Calculated outward shift of the neighbours and maximum shift of a host atom of point defects in crystals that contain niobium

The table below lists the outward shift of the neighbours and maximum shift of a host atom of 10 point defects in crystals that contain niobium, all calculated with r2SCAN in VASP 6.6.1.

| crystal | crystal structure | defect | mean outward shift of neighbours (Å) | max. shift of a host atom (Å) |
|---|---|---|---|---|
| Ta2Nb2CN3 | P3m1 | Ta vacancy (next to 6 N), cell of 31 atoms | 0.092 | 0.150 |
| NbSiC2 | P6_3mc | Nb vacancy, cell of 31 atoms | 0.113 | 0.329 |
| TaNb2VO8 | Cmm2 | O vacancy (site 2 of 4), cell of 23 atoms | −0.089 | 0.160 |
| Nb3Te4 | P6_3/m | Te-on-Nb antisite, cell of 28 atoms | 0.167 | 0.379 |
| TaNbC2 | P-6m2 | Nb vacancy, cell of 31 atoms | 0.045 | 0.112 |
| Ta3NbC4 | P-6m2 | Ta-on-Nb antisite, cell of 32 atoms | −0.015 | 0.017 |
| HfNbO4 | P-42_1m | Nb vacancy, cell of 23 atoms | 0.179 | 0.305 |
| Nb2PdS6 | – | S vacancy (site 2 of 3), sheet, cell of 26 atoms | 0.027 | 0.285 |
| Ta2Nb4AsP5 | Cm | Nb vacancy (site 4 of 4), cell of 35 atoms | −0.038 | 0.082 |
| TiNb7N8 | Pmm2 | N vacancy (site 3 of 4), cell of 31 atoms | 0.003 | 0.037 |

Broadly, where the outward shift of the neighbours is larger, the maximum shift of a host atom is larger too. One exception is given by the N vacancy in TiNb7N8 and the O vacancy in TaNb2VO8: the outward shift of the neighbours is larger for the N vacancy in TiNb7N8 (0.003 Å) than for the O vacancy in TaNb2VO8 (−0.089 Å), while the maximum shift of a host atom is smaller for the N vacancy in TiNb7N8 (0.037 Å) than for the O vacancy in TaNb2VO8 (0.160 Å).

Looking at the outward shift of the neighbours, the largest value belongs to the Nb vacancy in HfNbO4 (0.179 Å) and the smallest to the O vacancy in TaNb2VO8 (−0.089 Å). The 5 crystals that contain tantalum have a mean outward shift of the neighbours of −0.001 Å, compared with 0.098 Å for the rest.